The table contains 15 crystals that contain zirconium. For each crystal it shows the formation energy and volume per atom, calculated with SCAN in VASP.

| crystal | structure | formation energy (eV/atom) | volume per atom (Å³) |
|---|---|---|---|
| ZrGeO4 | Cmmm | -2.73 | 11.149 |
| ZrO2 | P4_2/nmc | -3.82 | 11.260 |
| ZrAlAg2BO6 | R3m | -2.19 | 12.767 |
| MgZrO3 | P4mm | -3.11 | 14.006 |
| SrCaZr2O6 | P4/mmm | -3.56 | 14.056 |
| Ba2ZrNbO6 | Fm-3m | -3.37 | 14.405 |
| BaZr2PbO6 | Amm2 | -3.21 | 14.727 |
| ZrTiTaSi6 | P2 | -0.46 | 14.919 |
| ZrTaNbSi6 | P2 | -0.48 | 15.026 |
| Zr2HfWSi4 | Pm | -0.59 | 16.254 |
| ZrMoSi2 | Pmm2 | -0.31 | 16.319 |
| ZrHfAl4 | F-43m | -0.53 | 17.209 |
| ZrAl3 | I4/mmm | -0.49 | 17.389 |
| ZrWGe | P3m1 | 0.10 | 18.436 |
| Zr2Hf2C | P4/mmm | -0.33 | 18.996 |

Of all crystals in the table, ZrWGe has the highest formation energy and ZrO2 the lowest. In general, the formation energy is higher where the volume per atom is larger, although there are exceptions. The tendency does not hold for SrCaZr2O6 and ZrGeO4. For SrCaZr2O6, the volume per atom is 14.056 Å³ and the formation energy is -3.56 eV/atom. For ZrGeO4, they are 11.149 Å³ and -2.73 eV/atom. So SrCaZr2O6 has the larger volume per atom but the lower formation energy.